Layer spacing, energy above the bulk and mean nearest-neighbour distance of sheets that contain tellurium

The table lists the layer spacing, energy above the bulk and mean nearest-neighbour distance of 14 sheets that contain tellurium, calculated with PBE+D3(BJ) in GPAW.

| crystal | form | layer spacing (Å) | energy above the bulk (J/m²) | mean nearest-neighbour distance (Å) |
|---|---|---|---|---|
| Ni2TeSe | 3 layers | 5.488 | 0.97 | 2.40 |
| Al2TeSe | 4 layers | 8.318 | 0.29 | 2.55 |
| VAlTe2Se2 | 2 layers | 6.342 | 0.56 | 2.55 |
| Pt3Te3Se2S | 2 layers | 14.675 | 0.86 | 2.59 |
| In4Te3S3 | 2 layers | 9.556 | 0.38 | 2.61 |
| Hf2TeSeS2 | 2 layers | 6.176 | 0.43 | 2.62 |
| ZrMoTe2Se2 | 2 layers | 7.097 | 0.51 | 2.66 |
| W2Te3Se | 2 layers | 6.929 | 0.52 | 2.67 |
| SnTeS | 3 layers | 6.111 | 0.42 | 2.73 |
| TiTe2 | 3 layers | 6.433 | 0.69 | 2.75 |
| ZrTiTe4 | 3 layers | 6.488 | 0.65 | 2.79 |
| GeSnSb4Te8 | 2 layers | 13.724 | 0.52 | 2.97 |
| Bi5SbTe8Se | 2 layers | 10.085 | 0.45 | 3.05 |
| CeTe3 | 2 layers | 12.512 | 0.55 | 3.15 |

Knowing the energy above the bulk of a crystal in this table tells us little about its layer spacing.